For 8 films that contain nickel, the work function, net spin moment per atom and density of states near the Fermi level were computed with vdW-DF-C09 using SIESTA 5.4.2, and the results are collected in the following table. These calculations start from structures relaxed with a different method, PBEsol.

| crystal | crystal structure | film | work function (eV) | net moment per atom (μB) | DOS within 0.2 eV of the Fermi level (states/eV per atom) |
|---|---|---|---|---|---|
| NiPt(110) | P4/mmm | 9.5 Å | 5.192 | 0.52 | 1.63 |
| FeNi(001) | C2/m | 12.8 Å | 3.938 | 1.67 | 0.90 |
| Mn3Ni3Sn2(0001) | – | 8 Å, Ni at the surface | 4.545 | 1.14 | 0.88 |
| MnGaNi2(100) | I4/mmm | 3.7 Å | 4.189 | 1.11 | 0.59 |
| NiAu(001) | C2/m | 8.6 Å | 5.057 | 0.22 | 1.31 |
| Mn2NiPd(110) | P4/mmm | 4.1 Å | 4.346 | 2.22 | 0.58 |
| Co3Ni2Ir(10-10) | P-3m1 | 8.8 Å | 4.716 | 1.08 | 1.33 |
| FeNi3(111) | Cu3Au type | 4.0 Å | 5.045 | 1.16 | 1.15 |

When the crystals are compared in pairs, the one with the higher density of states near the Fermi level usually has the smaller net spin moment per atom. A counterexample is FeNi(001), whose density of states near the Fermi level (0.90 states/eV per atom) is higher than that of MnGaNi2(100) (0.59 states/eV per atom) but whose net spin moment per atom (1.67 μB) is larger than the value for MnGaNi2(100) (1.11 μB).